## Calculated minimum direct gap, elastic constant C13 and Poisson's ratio of crystals that contain tellurium

The data set covers 11 crystals that contain tellurium. For each of them the table gives the minimum direct gap, elastic constant C13 and Poisson's ratio, calculated with PBEsol in VASP.

```
crystal	structure	minimum direct gap (eV)	C13 (GPa)	Poisson's ratio
GaInAg2Te4	I-4	0.197	40.13	0.35
MgZn2Te3	I-4m2	1.449	36.95	0.32
Zn2Cd2TeSe3	P3m1	0.455	35.89	0.34
MgCd3TeSe3	P3m1	0.600	34.46	0.37
MgCdTe2	I-42d	1.503	33.72	0.35
ZnCd3Te2Se2	P3m1	0.225	32.96	0.35
NaZnCuTe2	P-4m2	0.429	32.71	0.39
BeCd5Te4Se2	P3m1	0.250	32.43	0.35
MgCd3Te2Se2	P3m1	0.479	31.90	0.37
BeCd2Te3	P3m1	1.097	31.29	0.33
TlBiTe2	R-3m	0.221	26.09	0.25
```

I could not find a clear link between the elastic constant C13 and the Poisson's ratio in these data. I find the highest Poisson's ratio for NaZnCuTe2 (0.39) and the lowest Poisson's ratio for TlBiTe2 (0.25).